### Calculated values: mean nearest-neighbour distance, maximum zone-centre phonon frequency without LO shift and density of crystals of space group Fmm2

The table lists the calculated mean nearest-neighbour distance, maximum zone-centre phonon frequency without LO shift and density of 8 crystals of space group Fmm2, obtained with MACE-MPA-0 in MACE 0.3.16. Mean atomic masses are taken from the formulas, not from the calculations.

```
crystal       mean nearest-neighbour distance (Å)  max. phonon at Γ, no LO shift (cm⁻¹)  mean atomic mass (u)  density (g/cm³)
Si3SnO8                                    1.6409                                1153.8                  27.6              2.3
La3Lu3Ga2O10                               2.1413                                 614.5                  68.9              8.0
Ta10SiGe5                                  2.6190                                 401.0                 137.5             13.9
Ta5V3N8                                    2.1498                                 538.3                  73.1             11.9
W5Si7Ge3                                   2.6093                                 372.1                  88.9             10.5
Ta10Si3Ge3                                 2.6030                                 412.4                 132.0             13.6
TiWMoSi6                                   2.5999                                 386.9                  55.1              6.8
W5Si9Ge                                    2.6075                                 400.0                  83.0             10.1
```

Among these crystals, Si3SnO8 has the highest maximum zone-centre phonon frequency without LO shift, at 1153.8 cm⁻¹, and W5Si7Ge3 the lowest maximum zone-centre phonon frequency without LO shift, at 372.1 cm⁻¹. As a tendency, a lower maximum zone-centre phonon frequency without LO shift is found together with a larger mean nearest-neighbour distance. One exception is Ta10SiGe5, whose mean nearest-neighbour distance (2.6190 Å) is larger than that of TiWMoSi6 (2.5999 Å) while its maximum zone-centre phonon frequency without LO shift (401.0 cm⁻¹) is higher than that of TiWMoSi6 (386.9 cm⁻¹). The 4 crystals that contain germanium have a mean maximum zone-centre phonon frequency without LO shift of 396.4 cm⁻¹, the others one of 673.4 cm⁻¹.